Crystals of space group C222: minimum direct gap, formation energy, density and volume per atom

Below are the minimum direct gap, formation energy, density and volume per atom of 11 crystals of space group C222. Each value comes from a PBEsol calculation carried out in VASP 6.6.1.

| crystal | minimum direct gap (eV) | formation energy (eV/atom) | density (g/cm³) | volume per atom (Å³) |
|---|---|---|---|---|
| MgBe2H6 | 5.2 | -0.041 | 0.935 | 9.548 |
| Zr2TiGeO8 | 3.0 | -2.932 | 4.733 | 12.599 |
| Y3AlIn4N8 | 0.9 | -0.735 | 7.040 | 12.753 |
| Zr2HfTiO8 | 3.0 | -3.444 | 5.552 | 13.379 |
| ZrSi2O6 | 5.3 | -2.990 | 2.613 | 17.186 |
| Ti2SiO6 | 3.6 | -2.982 | 2.293 | 17.688 |
| Ti2GeO6 | 3.7 | -2.590 | 2.594 | 18.801 |
| Ti2SnO6 | 3.5 | -2.470 | 2.740 | 20.903 |
| Al5InP6 | 1.5 | -0.508 | 2.845 | 21.189 |
| TiPb2O6 | 1.4 | -1.335 | 4.349 | 23.685 |
| ZrHfSi2Se8 | 0.6 | -0.604 | 5.094 | 26.015 |

The density and the minimum direct gap largely run against each other: a higher density usually comes with a smaller minimum direct gap. One exception is Zr2HfTiO8, which has a higher density than TiPb2O6 (5.552 g/cm³ against 4.349 g/cm³) but a larger minimum direct gap (3.0 eV against 1.4 eV). The largest minimum direct gap belongs to ZrSi2O6 (5.3 eV) and the smallest to ZrHfSi2Se8 (0.6 eV).